**Crystals that contain selenium: formation energy, maximum atomic spin moment and density of states near the Fermi level**

The table lists the formation energy, maximum atomic spin moment and density of states near the Fermi level of 14 crystals that contain selenium. All values were calculated with PBEsol in VASP.

\begin{tabular}{lrrr}
\hline
crystal & formation energy (eV/atom) & max. spin moment of an atom (μB) & DOS within 0.2 eV of the Fermi level (states/eV per atom) \\
\hline
Eu2HgTe2Se (I4/mmm) & -1.156 & 6.475 & 2.5 \\
Fe3Ni3Se4 (Cm) & -0.085 & 2.586 & 0.9 \\
KCoSe2 (C2/c) & -0.571 & 0.681 & 0.9 \\
FeBiSe3 (R3m) & -0.053 & 2.392 & 0.8 \\
FeCuSe2 (R-3m) & -0.071 & 2.573 & 0.7 \\
La2AlFeSe6 (Fm-3m) & -0.985 & 2.004 & 0.7 \\
RuPbSeO3 (Amm2) & -0.665 & 0.732 & 0.6 \\
Mn2Se3 (R-3c) & -0.423 & 2.627 & 0.6 \\
CrNiSe2 (P-3m1) & -0.309 & 2.725 & 0.6 \\
Li2VSe2 (P-4m2) & -0.764 & 2.483 & 0.5 \\
Cr3Te2Se (P-6m2) & 0.069 & 3.801 & 0.5 \\
NbVSe5 (Cm) & -0.328 & 0.821 & 0.4 \\
TiNiBi2Se6 (R3) & -0.436 & 0.939 & 0.3 \\
Ga2FeSe4 (P-42m) & -0.399 & 3.165 & 0.3 \\
\hline
\end{tabular}

Of all entries, Eu2HgTe2Se shows the largest maximum atomic spin moment, 6.475 μB. At the other end is KCoSe2, with 0.681 μB. The formation energy gives no useful guide to the maximum atomic spin moment for these crystals.